## Point defects in crystals that contain oxygen: maximum gap near the Fermi level and maximum atomic spin moment

This table covers 9 point defects in crystals that contain oxygen. The columns give maximum gap near the Fermi level and maximum atomic spin moment, calculated with WC in GPAW. Before these calculations, the structures had been relaxed with PBE.

| crystal | crystal structure | defect | max. gap near the Fermi level (eV) | max. spin moment of an atom (μB) |
|---|---|---|---|---|
| Ba2SrTi3O9 | Pm | 11.1% N | 0.326 | 0.29 |
| Ba2ZrSnO6 | P4/mmm | Zr vacancy, cell of 39 atoms | 3.056 | 0.27 |
| SiO2 | P4_12_12 | Si vacancy, cell of 23 atoms | 4.337 | 0.56 |
| TiO2 | Pnma | V-doped, cell of 24 atoms | 2.382 | 0.83 |
| Zr3HfO8 | Pmm2 | Cu interstitial, cell of 25 atoms | 2.308 | 0.11 |
| NbPO5 | P4/nmm | Nb vacancy, cell of 27 atoms | 2.218 | 1.00 |
| Mg3Zn2CdO6 | Pm | Zn vacancy (site 2 of 2), cell of 23 atoms | 1.288 | 0.28 |
| LaYO3 | P3m1 | 25% Ti, −1.2% biaxial strain in the (0001) plane | 2.857 | 0.32 |
| Y2O3 | R-3c | H interstitial, cell of 31 atoms | 2.180 | 0.17 |

Here the maximum atomic spin moment says little about the maximum gap near the Fermi level. No clear trend is seen. The maximum gap near the Fermi level is largest for the Si vacancy in SiO2 (4.337 eV) and smallest for Ba2SrTi3O9 with 11.1% N (0.326 eV).